Calculated volume per atom and density for crystals of two elements

This table gathers calculated volume per atom and density for 11 crystals of two elements. The calculations were done in the unnamed code with PBE. Note for the mean atomic mass: it comes from the formula alone, not from the calculations.

```
crystal   structure  mean atomic mass (u)  volume per atom (Å³)  density (g/cm³)
Sr3Ir    Cu3Au type                   114                  31.7             5.96
RuSn3    Cu3Au type                   114                  21.9             8.67
TaAs       P6_3/mmc                   128                  21.6             9.85
SbS3         P6/mmm                    54                  21.5             4.21
Sc3As         Fm-3m                    52                  20.1             4.33
Cd3O            R32                    88                  19.6             7.47
Al2O         I4/mmm                    23                  15.2             2.54
Pt2Ir     CdI2 type                   194                  15.2            21.15
SiO2         P6_222                    20                  14.0             2.37
Li3Os        P6/mmm                    53                  13.6             6.42
Os2O       P6_3/mmc                   132                  12.1            18.14
```

The density spans from 2.37 g/cm³ for SiO2 to 21.15 g/cm³ for Pt2Ir. The mean atomic mass and the density mostly rise together here. The tendency does not hold everywhere. Compare Sr3Ir and Cd3O: the mean atomic mass is 114 u for Sr3Ir and 88 u for Cd3O, while the density is 5.96 g/cm³ for Sr3Ir and 7.47 g/cm³ for Cd3O, so the density of Sr3Ir is lower. The atoms of Sr3Ir are heavier on average, yet each takes up 31.7 Å³, compared with 19.6 Å³ for Cd3O. Density is the mean atomic mass divided by the volume per atom, and here the difference in volume is large enough to make Sr3Ir the less dense crystal.